**Band gap, maximum zone-centre phonon frequency without LO shift, mean nearest-neighbour distance and minimum optical phonon frequency across crystals of four elements**

The table below lists band gap, maximum zone-centre phonon frequency without LO shift, mean nearest-neighbour distance and minimum optical phonon frequency for 10 crystals of four elements. These are calculated values, obtained with PBEsol using VASP.

| crystal | structure | band gap (eV) | max. phonon at Γ, no LO shift (cm⁻¹) | mean nearest-neighbour distance (Å) | min. optical phonon at Γ (cm⁻¹) |
|---|---|---|---|---|---|
| Ag4BN2Cl | P4/mmm | 0.2 | 1452.53 | 1.9927 | 37.02 |
| LaScInN3 | Imm2 | 0.2 | 491.45 | 2.2329 | 98.95 |
| YAl2Ga3N6 | P-4m2 | 1.7 | 749.53 | 1.9577 | 58.09 |
| Ga3InCd2O8 | R-3m | 1.3 | 656.47 | 2.0463 | 107.29 |
| AlIn2Sb2N | I-4m2 | 0.0 | 352.90 | 2.4503 | 31.25 |
| GaInBiAs | Pmm2 | 0.0 | 209.42 | 2.6122 | 29.11 |
| SrCaPI | P4/mmm | 0.0 | 207.29 | 3.0589 | -28.24 |
| Sc2AlInN4 | Pmm2 | 1.2 | 659.32 | 2.1677 | -101.66 |
| BePbSeS | R3m | 0.8 | 578.01 | 2.4092 | 27.68 |
| CoCuPdSn | P3m1 | 0.0 | 286.73 | 2.4310 | 116.53 |

Among the crystals, 3 contain gallium. Their average band gap is 1.0 eV, against 0.3 eV for the rest of the table. The band gap and the mean nearest-neighbour distance broadly run in opposite directions here. A larger band gap usually means a smaller mean nearest-neighbour distance, though not in every case. An example that does not fit is Sc2AlInN4 against Ag4BN2Cl: 1.2 eV against 0.2 eV in band gap, but 2.1677 Å against 1.9927 Å in mean nearest-neighbour distance, so the mean nearest-neighbour distance of Sc2AlInN4 is larger.

Keep in mind that the phonon table reports imaginary frequencies as negative values. A structure that has one is not stable in this form.